## Crystals of space group P2_1/c and their computed band gaps

I calculated the band gaps of 12 crystals of space group P2_1/c with r2SCAN, using VASP 6.6.1, and put the results in the table below. For the structures I used PBEsol relaxations done in advance, with a different method from the one used here. The mean atomic mass in the table is taken from the formula and is not a calculation result.

```
crystal  mean atomic mass (u)  band gap (eV)
LiYO2                      32            4.9
ZrO2                       41            4.1
MgVBiO5                    46            3.4
TaNO                       70            2.3
NbAlO4                     31            2.0
ZrS2                       52            0.8
ZrSe2                      83            0.5
IrCS4                      55            0.0
TaRuO4                     58            0.0
CoAuTe4                   128            0.0
HfVO4                      49            0.0
GeSnSe4                    85            0.0
```

The mean atomic mass and the band gap run against each other fairly well: a higher mean atomic mass mostly means a smaller band gap, with some exceptions. It doesn't hold for every pair. For TaNO I get a mean atomic mass of 70 u and a band gap of 2.3 eV, for HfVO4 a mean atomic mass of 49 u and a band gap of 0.0 eV, so TaNO has the higher mean atomic mass but its band gap is larger. If you follow one element down its group, ZrO2 4.1 eV, ZrS2 0.8 eV, ZrSe2 0.5 eV, the band gap goes down at each step.